Calculated ionisation energy, electron affinity and minimum direct gap for films with (11-20) faces

Using VASP 6.6.1 and HSE03, the ionisation energy, electron affinity and minimum direct gap were calculated for 10 films with (11-20) faces. The results are tabulated below. All calculations start from structures relaxed with PBEsol.

```json
[
  {"crystal": "Zn3BeSeS3(11-20)", "crystal structure": "P3m1", "film": "5.6 Å", "ionisation energy (eV)": 6.58, "electron affinity (eV)": 3.1, "minimum direct gap (eV)": 3.49},
  {"crystal": "LiAlS2(11-20)", "crystal structure": "P3m1", "film": "7.5 Å", "ionisation energy (eV)": 6.73, "electron affinity (eV)": 3.2, "minimum direct gap (eV)": 3.58},
  {"crystal": "AgHF2(11-20)", "crystal structure": "R-3m", "film": "3.7 Å", "ionisation energy (eV)": 7.55, "electron affinity (eV)": 3.4, "minimum direct gap (eV)": 4.16},
  {"crystal": "CdZnS2(11-20)", "crystal structure": "P3m1", "film": "5.9 Å", "ionisation energy (eV)": 6.63, "electron affinity (eV)": 3.4, "minimum direct gap (eV)": 3.19},
  {"crystal": "Mg3Bi2(11-20)", "crystal structure": "P-3m1", "film": "4.7 Å", "ionisation energy (eV)": 4.70, "electron affinity (eV)": 3.4, "minimum direct gap (eV)": 1.26},
  {"crystal": "In3SbAs2(11-20)", "crystal structure": "P3m1", "film": "8.8 Å", "ionisation energy (eV)": 5.07, "electron affinity (eV)": 3.8, "minimum direct gap (eV)": 1.23},
  {"crystal": "GaBAs2(11-20)", "crystal structure": "R3m", "film": "7.4 Å", "ionisation energy (eV)": 5.27, "electron affinity (eV)": 4.2, "minimum direct gap (eV)": 1.53},
  {"crystal": "Al3As2P(11-20)", "crystal structure": "P3m1", "film": "7.9 Å", "ionisation energy (eV)": 5.85, "electron affinity (eV)": 4.2, "minimum direct gap (eV)": 1.89},
  {"crystal": "B2PN(11-20)", "crystal structure": "R3m", "film": "8.7 Å", "ionisation energy (eV)": 5.14, "electron affinity (eV)": 4.3, "minimum direct gap (eV)": 1.62},
  {"crystal": "Be3Si3SbP5(11-20)", "crystal structure": "–", "film": "11 Å, Sb at the surface", "ionisation energy (eV)": 5.25, "electron affinity (eV)": 4.6, "minimum direct gap (eV)": 1.19}
]
```

The ionisation energies and minimum direct gaps broadly follow each other: where the ionisation energy is higher, the minimum direct gap is mostly larger too. A case that does not fit is the comparison of Be3Si3SbP5(11-20) (ionisation energy 5.25 eV, minimum direct gap 1.19 eV) with Mg3Bi2(11-20) (ionisation energy 4.70 eV, minimum direct gap 1.26 eV), where the higher ionisation energy is accompanied by a smaller minimum direct gap. The 3 crystals that contain sulfur have a mean minimum direct gap of 3.42 eV, compared with 1.84 eV for the others.